We consider 8 crystals of space group Cmcm. Their mean nearest-neighbour distances, given in the table, are results of SevenNet-l3i5 calculations carried out in SevenNet. Unlike the other columns, the mean atomic mass is not calculated but obtained from the formula of each crystal.

```
crystal    mean nearest-neighbour distance (Å)  mean atomic mass (u)
ZrCoH3                                    1.75                    31
MnSeO4                                    1.75                    33
ZnPtO3                                    2.05                    62
Hf2ZnO5                                   2.02                    63
SrCuBiO3                                  2.22                    68
SrCuBiS3                                  2.57                    76
Co6Ir                                     2.37                    78
SrCuBiSe3                                 2.70                   100
```

A larger mean nearest-neighbour distance is generally accompanied by a higher mean atomic mass in this table. Consider, as a counterexample, ZnPtO3 and Hf2ZnO5. The mean nearest-neighbour distance is 2.05 Å for ZnPtO3 and 2.02 Å for Hf2ZnO5, whereas the mean atomic mass is 62 u and 63 u, so the mean atomic mass of ZnPtO3 is lower despite its larger mean nearest-neighbour distance.